Here are the calculated density of states near the Fermi level, distance to the site's neighbours, substitution energy and change in volume per atom of 6 point defects in crystals that contain niobium. Method: PBEsol, run in the unnamed code.

| crystal | crystal structure | defect | DOS within 0.4 eV of the Fermi level (states/eV per atom) | mean distance to neighbours (Å) | substitution energy (eV) | change in volume (%) |
|---|---|---|---|---|---|---|
| Ta2Nb4C3 | Cm | Mo-doped, cell of 27 atoms | 0.4 | 2.142 | 0.50 | -0.7 |
| TaNb3Al12 | P2/m | Ni-doped, cell of 32 atoms | 0.4 | 2.773 | 0.99 | -0.6 |
| Nb3Te | Pm-3n | I-doped, cell of 32 atoms | 0.5 | 2.928 | 1.80 | 0.0 |
| NbN | NiAs type | F-doped, cell of 36 atoms | 0.3 | 2.308 | 2.04 | 1.2 |
| Nb2C | CdI2 type | O-doped, cell of 27 atoms | 0.5 | 2.208 | -2.09 | -0.1 |
| Nb | bcc | Fe-doped, cell of 32 atoms | 1.3 | 2.741 | 0.06 | -1.4 |

A higher substitution energy tends to go with a larger change in volume per atom. Compare Mo-doped Ta2Nb4C3 and O-doped Nb2C. Mo-doped Ta2Nb4C3 has a higher substitution energy (0.50 eV, against -2.09 eV for O-doped Nb2C), but a smaller change in volume per atom (-0.7 %, against -0.1 %). The substitution energy is highest for F-doped NbN, with 2.04 eV, and lowest for O-doped Nb2C, with -2.09 eV.

We treat the defects as neutral. Atoms are exchanged with the pure elements.